**Results: work function and surface energy of films with (001) faces that contain silicon**

This section reports the work function and surface energy of 19 films with (001) faces that contain silicon. The values were calculated with the unnamed plane-wave code, using r2SCAN.

<table>
<tr><th>crystal</th><th>crystal structure</th><th>film</th><th>work function (eV)</th><th>surface energy (J/m²)</th></tr>
<tr><td>TiSi2(001)</td><td>Fddd</td><td>17.0 Å</td><td>3.62</td><td>2.02</td></tr>
<tr><td>TiNiSi(001)</td><td>Pnma</td><td>7.0 Å</td><td>3.93</td><td>2.79</td></tr>
<tr><td>TiMo2Si6(001)</td><td>C222</td><td>19.5 Å</td><td>4.29</td><td>2.17</td></tr>
<tr><td>Si2C(001)</td><td>Fd-3m</td><td>10.1 Å</td><td>4.43</td><td>0.57</td></tr>
<tr><td>NiPdSi2(001)</td><td>P2_1/m</td><td>5.9 Å</td><td>4.64</td><td>1.79</td></tr>
<tr><td>RuSi(001)</td><td>P2_13</td><td>11.7 Å</td><td>4.59</td><td>2.28</td></tr>
<tr><td>BaPt4Si4(001)</td><td>I4/m</td><td>6.9 Å</td><td>4.08</td><td>1.13</td></tr>
<tr><td>BaSi2(001)</td><td>P4_332</td><td>11.7 Å</td><td>3.00</td><td>0.79</td></tr>
<tr><td>CoIrSi2(001)</td><td>P2_1</td><td>9.2 Å</td><td>4.65</td><td>1.61</td></tr>
<tr><td>PtSi(001)</td><td>Pnma</td><td>6.0 Å</td><td>4.82</td><td>1.58</td></tr>
<tr><td>NiSi(001)</td><td>Pmmn</td><td>18.7 Å</td><td>4.63</td><td>1.99</td></tr>
<tr><td>TiSiGe(001)</td><td>C2/c</td><td>8.6 Å</td><td>3.79</td><td>1.78</td></tr>
<tr><td>Ta2NbSi2Ge4(001)</td><td>C222</td><td>20.0 Å</td><td>4.41</td><td>1.94</td></tr>
<tr><td>W2MoSi6(001)</td><td>C222</td><td>19.8 Å</td><td>4.16</td><td>2.10</td></tr>
<tr><td>ZrSi(001)</td><td>Pnma</td><td>7.9 Å</td><td>3.93</td><td>2.39</td></tr>
<tr><td>Ti2MoSi6(001)</td><td>C222</td><td>12.9 Å</td><td>3.67</td><td>2.07</td></tr>
<tr><td>Co2PtSi6(001)</td><td>Immm</td><td>17.3 Å</td><td>4.98</td><td>1.95</td></tr>
<tr><td>HfTa2Si6(001)</td><td>C222</td><td>6.6 Å</td><td>4.11</td><td>2.49</td></tr>
<tr><td>CoNiSi2(001)</td><td>P2_1</td><td>17.9 Å</td><td>4.82</td><td>1.36</td></tr>
</table>

Within this set, the surface energy cannot be inferred from the work function in any clear way. The surface energies range from 0.57 J/m² for Si2C(001) to 2.79 J/m² for TiNiSi(001). A comparison of Si2C(001) and Ta2NbSi2Ge4(001) shows that a similar work function (4.43 eV, 4.41 eV) does not imply a similar surface energy (0.57 J/m², 1.94 J/m²).